Results for point defects in crystals that contain zirconium: density of states near the Fermi level, maximum shift of a host atom and defect formation energy

The following 14 point defects in crystals that contain zirconium were calculated with PBEsol in GPAW. The table gives their density of states near the Fermi level, maximum shift of a host atom and defect formation energy.

```
crystal      crystal structure                                             defect  DOS within 0.4 eV of the Fermi level (states/eV per atom)  max. shift of a host atom (Å)  defect formation energy (eV)
ZrHf                   WC type                Hf-on-Zr antisite, cell of 36 atoms                                                      0.978                           0.01                          0.01
Zr3TiC4                  Pm-3m                Ti-on-Zr antisite, cell of 32 atoms                                                      0.166                           0.05                          0.34
Ca3Zr3Sn2C2              P-4m2  Sn-on-Zr antisite (site 2 of 2), cell of 30 atoms                                                      0.439                           0.13                          1.69
ZrTaB4                  P6/mmm                   O interstitial, cell of 25 atoms                                                      0.209                           0.22                          1.74
ZrVAl6                  P4/mmm                       Zr vacancy, cell of 31 atoms                                                      0.564                           0.10                          1.91
Zr                         hcp                       Zr vacancy, cell of 35 atoms                                                      1.111                           0.04                          2.12
Zr2As3Se                  P4mm         As vacancy (5-fold site), cell of 23 atoms                                                      0.341                           0.09                          2.58
ZrHfTiN3                  P3m1                       Hf vacancy, cell of 23 atoms                                                      0.315                           0.11                          3.26
ZrTi3N4                  Pm-3m                       Zr vacancy, cell of 31 atoms                                                      0.397                           0.11                          4.10
Zr2CS                 P6_3/mmc                        S vacancy, cell of 31 atoms                                                      0.270                           0.03                          4.34
ZrSiO                   P4/nmm                        O vacancy, cell of 23 atoms                                                      0.238                           0.07                          5.18
SrZrAs2                   R-3m                       Zr vacancy, cell of 27 atoms                                                      0.417                           0.09                          5.92
ZrTa2C3                  P-3m1                       Zr vacancy, cell of 23 atoms                                                      0.262                           0.07                          6.50
ZrHf3C4                   Cmmm                       Zr vacancy, cell of 31 atoms                                                      0.274                           0.09                          9.62
```

Across the table, the O interstitial in ZrTaB4 is at the top end of the maximum shift of a host atom range with 0.22 Å, and the Hf-on-Zr antisite in ZrHf is at the bottom end with 0.01 Å. No consistent trend links the maximum shift of a host atom to the density of states near the Fermi level across these crystals. The defects are neutral, and their energies are for atoms exchanged with the pure elements.